A table of mean nearest-neighbour distance and formation energy for crystals of space group C2/m

Using SevenNet-0 in SevenNet, we calculated the mean nearest-neighbour distance and formation energy of 10 crystals of space group C2/m, and the results are listed below.

| crystal | mean nearest-neighbour distance (Å) | formation energy (eV/atom) |
|---|---|---|
| Ba2BiSbS6 | 2.6936 | -0.983 |
| IrRu | 2.6801 | -0.039 |
| Cu5Pt | 2.5366 | -0.063 |
| ZrNbW2C4 | 2.1967 | -0.344 |
| Hf2VWC4 | 2.1863 | -0.628 |
| Sr2ZrHfO6 | 2.1803 | -3.350 |
| Sc4AlN5 | 2.1794 | -1.774 |
| Sc4AlInN6 | 2.1793 | -1.444 |
| ScInO3 | 2.0704 | -2.526 |
| TiO2 | 1.8662 | -3.100 |

Crystals with a higher formation energy tend to have a larger mean nearest-neighbour distance as well, though there are exceptions. Exceptions exist. For Cu5Pt, the formation energy is -0.063 eV/atom and the mean nearest-neighbour distance 2.5366 Å, for Ba2BiSbS6 they are -0.983 eV/atom and 2.6936 Å, so the formation energy of Cu5Pt is higher while its mean nearest-neighbour distance is smaller. Of all entries, Ba2BiSbS6 has the largest mean nearest-neighbour distance at 2.6936 Å, and TiO2 has the smallest mean nearest-neighbour distance at 1.8662 Å.